# Maximum atomic spin moment and degree of spin polarisation near the Fermi level in crystals that contain niobium

Below you find the maximum atomic spin moment and degree of spin polarisation near the Fermi level of 11 crystals that contain niobium. None of these values were measured. They were calculated with LAK in VASP 6.6.1. Keep in mind how the structures were prepared. They were relaxed earlier with PBE. Note the mean atomic mass in the table. It depends only on the formula and is not a calculation result.

| crystal | max. spin moment of an atom (μB) | mean atomic mass (u) | degree of spin polarisation (%) |
|---|---|---|---|
| NbFePb2O6 (P4/mmm) | 4.19 | 66 | 32 |
| NaNb2FeO6 (P4/mmm) | 3.30 | 36 | 57 |
| HfNbCrN3 (I4mm) | 2.97 | 61 | 1 |
| ZrNbFe4 (F-43m) | 2.58 | 68 | 30 |
| HfNbFe4 (F-43m) | 2.54 | 82 | 21 |
| NbVO4 (Cmmm) | 1.74 | 35 | 93 |
| Sr2NbVO6 (P4/mmm) | 1.72 | 42 | 99 |
| NbCrN2 (P-6m2) | 1.10 | 43 | 85 |
| NbRuO4 (Cmmm) | 0.97 | 43 | 71 |
| TiNbO4 (Imm2) | 0.51 | 34 | 93 |
| TiNbO4 (I-4m2) | 0.50 | 34 | 80 |

A pattern appears when we sort by mean atomic mass. As the mean atomic mass becomes higher, the degree of spin polarisation near the Fermi level mostly becomes lower. Some crystals may break the pattern. The trend has exceptions, and Sr2NbVO6 and TiNbO4 (I-4m2) are one example. Sr2NbVO6 has a higher mean atomic mass than TiNbO4 (I-4m2) (42 u versus 34 u). Still, the degree of spin polarisation near the Fermi level of Sr2NbVO6 is higher (99 % versus 80 %).